### Table of electron affinity, minimum direct gap and ionisation energy for films that contain gallium

This table contains electron affinity, minimum direct gap and ionisation energy of 9 films that contain gallium, computed at the HSE06@PBE level with GPAW. Structural relaxation had been carried out separately, with PBE, prior to these calculations.

```json
[
  {"crystal": "Ga2O3(0001)", "crystal structure": "R-3c", "film": "9.1 Å", "electron affinity (eV)": 3.901, "minimum direct gap (eV)": 4.33, "ionisation energy (eV)": 8.17},
  {"crystal": "Ga2S3(11-20)", "crystal structure": "R-3c", "film": "9.3 Å", "electron affinity (eV)": 5.451, "minimum direct gap (eV)": 1.48, "ionisation energy (eV)": 6.93},
  {"crystal": "GaAlN2(11-20)", "crystal structure": "R3m", "film": "9.5 Å", "electron affinity (eV)": 3.374, "minimum direct gap (eV)": 3.33, "ionisation energy (eV)": 6.56},
  {"crystal": "Al2GaInP4(010)", "crystal structure": "Cm", "film": "7.9 Å", "electron affinity (eV)": 3.853, "minimum direct gap (eV)": 2.40, "ionisation energy (eV)": 6.00},
  {"crystal": "AlGaB2N4(11-20)", "crystal structure": "P3m1", "film": "5.8 Å", "electron affinity (eV)": 2.720, "minimum direct gap (eV)": 3.23, "ionisation energy (eV)": 5.95},
  {"crystal": "Al2GaAs3(010)", "crystal structure": "–", "film": "12 Å, As at the surface", "electron affinity (eV)": 3.842, "minimum direct gap (eV)": 2.11, "ionisation energy (eV)": 5.54},
  {"crystal": "AlGa2As2P(010)", "crystal structure": "Imm2", "film": "18.0 Å", "electron affinity (eV)": 3.940, "minimum direct gap (eV)": 2.03, "ionisation energy (eV)": 5.51},
  {"crystal": "Al2GaP2N(100)", "crystal structure": "I-4m2", "film": "5.5 Å", "electron affinity (eV)": 4.441, "minimum direct gap (eV)": 1.30, "ionisation energy (eV)": 5.37},
  {"crystal": "Ga2SbP(110)", "crystal structure": "–", "film": "9 Å, P at the surface", "electron affinity (eV)": 4.394, "minimum direct gap (eV)": 0.85, "ionisation energy (eV)": 5.15}
]
```

Crystals with a larger minimum direct gap mostly have a smaller electron affinity. An exception is seen for Ga2O3(0001) and AlGaB2N4(11-20): Ga2O3(0001) has the larger minimum direct gap of the two (4.33 eV against 3.23 eV), yet its electron affinity is larger (3.901 eV against 2.720 eV). Among the listed crystals, 4 contain phosphorus. Their mean minimum direct gap is 1.65 eV, compared with 2.90 eV for the rest. Of the listed crystals, Ga2O3(0001) has the largest minimum direct gap, at 4.33 eV, and Ga2SbP(110) the smallest, at 0.85 eV.